Below are 19 crystals that contain magnesium. For each one the table gives the longitudinal speed of sound, mean nearest-neighbour distance, Poisson's ratio and bulk modulus, as calculated with MACE-MPA-0 in MACE 0.3.16.

<table>
<tr><th>crystal</th><th>longitudinal speed of sound (km/s)</th><th>mean nearest-neighbour distance (Å)</th><th>Poisson's ratio</th><th>bulk modulus (GPa)</th></tr>
<tr><td>YMgGe (Cmcm)</td><td>5.1</td><td>2.88</td><td>0.21</td><td>61.35</td></tr>
<tr><td>MgCO3 (R-3c)</td><td>8.0</td><td>1.46</td><td>0.26</td><td>107.09</td></tr>
<tr><td>Mg4SiSnO8 (F-43m)</td><td>8.1</td><td>1.89</td><td>0.28</td><td>157.80</td></tr>
<tr><td>Mg2MoSiO7 (Cm)</td><td>7.0</td><td>1.78</td><td>0.29</td><td>102.70</td></tr>
<tr><td>Mg7Mn (Fm-3m)</td><td>5.7</td><td>3.12</td><td>0.30</td><td>43.38</td></tr>
<tr><td>MgHgSi2S6 (R3)</td><td>5.1</td><td>2.35</td><td>0.31</td><td>67.02</td></tr>
<tr><td>MgZn3Se2S2 (Cmm2)</td><td>4.8</td><td>2.42</td><td>0.31</td><td>59.03</td></tr>
<tr><td>Mg4Si3SnN8 (P3m1)</td><td>7.3</td><td>1.85</td><td>0.34</td><td>128.96</td></tr>
<tr><td>Mg2AlCuTe4 (I-42m)</td><td>3.9</td><td>2.69</td><td>0.34</td><td>43.17</td></tr>
<tr><td>MgS (zinc blende)</td><td>6.4</td><td>2.47</td><td>0.35</td><td>56.55</td></tr>
<tr><td>MgGeAsP (P-4)</td><td>5.1</td><td>2.44</td><td>0.35</td><td>62.56</td></tr>
<tr><td>Mg2Zn5CdO8 (P1)</td><td>5.7</td><td>2.00</td><td>0.36</td><td>115.83</td></tr>
<tr><td>Mg4Ta2Se9 (P-3c1)</td><td>3.6</td><td>2.60</td><td>0.36</td><td>50.20</td></tr>
<tr><td>MgZn2CuO4 (Pm)</td><td>5.9</td><td>1.98</td><td>0.38</td><td>122.48</td></tr>
<tr><td>MgCu3O4 (Pm-3m)</td><td>6.1</td><td>2.12</td><td>0.38</td><td>169.97</td></tr>
<tr><td>Mg6ScAl2GaO12 (Pm)</td><td>7.6</td><td>1.96</td><td>0.38</td><td>143.40</td></tr>
<tr><td>MgTi4CdO8 (F-43m)</td><td>6.6</td><td>2.04</td><td>0.40</td><td>156.93</td></tr>
<tr><td>MgZnCu2O4 (Pm)</td><td>5.7</td><td>1.97</td><td>0.40</td><td>123.32</td></tr>
<tr><td>Mg2GaIn2Hg (Pm)</td><td>2.6</td><td>2.97</td><td>0.43</td><td>37.92</td></tr>
</table>

The highest bulk modulus in the table belongs to MgCu3O4 (169.97 GPa). The lowest bulk modulus belongs to Mg2GaIn2Hg (37.92 GPa). There is a general tendency for the mean nearest-neighbour distance to be smaller in crystals whose bulk modulus is higher. Counterexample: MgCu3O4, bulk modulus 169.97 GPa, mean nearest-neighbour distance 2.12 Å, against MgCO3, bulk modulus 107.09 GPa, mean nearest-neighbour distance 1.46 Å. The bulk modulus is higher for MgCu3O4, the mean nearest-neighbour distance larger. Splitting the table, the 9 entries that contain oxygen come out at a mean bulk modulus of 133.28 GPa, compared with 61.01 GPa for the remainder.